**Shear modulus, bulk modulus and lattice parameter a: calculated values for crystals of space group Pmmm that contain platinum**

The 9 crystals of space group Pmmm that contain platinum in this table are compared by shear modulus, bulk modulus and lattice parameter a. The calculations used MACE-MPA-0 and were run in MACE 0.3.16.

| crystal | shear modulus (GPa) | bulk modulus (GPa) | a (Å) |
|---|---|---|---|
| Zn3Pt3Si2 | 17.86 | 159.8 | 3.9704 |
| Ni3Pd2Pt3 | 72.04 | 204.1 | 3.8554 |
| Fe3Ni5Pt3Ir | 95.29 | 221.2 | 3.7796 |
| Co3Pt3Mo2 | 129.67 | 252.2 | 3.7252 |
| MnCoNiPt | 105.44 | 198.0 | 3.7118 |
| Fe2Co3Pt3 | 96.35 | 210.1 | 3.6996 |
| FeCoNi2Pd2Pt2 | 84.46 | 198.3 | 3.6640 |
| MnCoPt2 | 88.10 | 205.2 | 2.7936 |
| Fe2NiPt | 78.46 | 188.9 | 2.6768 |

The table shows no clear relation between shear modulus and lattice parameter a.